### Crystals that contain bismuth and their effective electron masses

We have now calculated the effective electron masses for 16 crystals that contain bismuth, using r2SCAN in GPAW 26.7.0, and the results are collected in the table. The mean atomic mass in the table follows from the formula alone, so no calculation was needed for it. Calculations of this kind don't show whether all of these crystals can be made, and some of them exist only on paper.

```
crystal,structure,mean atomic mass (u),electron mass (mₑ)
LiBiTe2,I4_1/amd,117.8,0.064
K5Sr2Bi3,I4/mmm,99.8,0.136
NaBiS2,I4_1/amd,74.0,0.156
ScAlBi2O6,P4/mmm,58.6,0.189
Sr2AlBiO6,Fm-3m,50.7,0.230
Mg2Bi2O7,C2/m,52.6,0.251
K2NbBiO6,Fm-3m,47.6,0.259
KNaNbBiO6,F-43m,46.0,0.267
Cs2NaBiI6,Fm-3m,125.9,0.344
CuBiO2,Immm,76.1,0.378
AgBiI4,Imma,137.4,0.399
Na2BiSbO6,R3,47.3,0.454
Ba2Bi2O5,P2_1/c,85.8,0.578
NbPb2BiO6,Pmm2,81.2,0.581
BaSrScBiO6,R3,57.5,0.589
GaBiTeS2,Imm2,94.1,0.788
```

The effective electron mass ranges from 0.064 mₑ for LiBiTe2 up to 0.788 mₑ for GaBiTeS2. As far as this table goes, the mean atomic mass and the effective electron mass look unrelated. ScAlBi2O6 and BaSrScBiO6 have almost the same mean atomic mass (58.6 u and 57.5 u), but their effective electron mass differs clearly, 0.189 mₑ against 0.589 mₑ.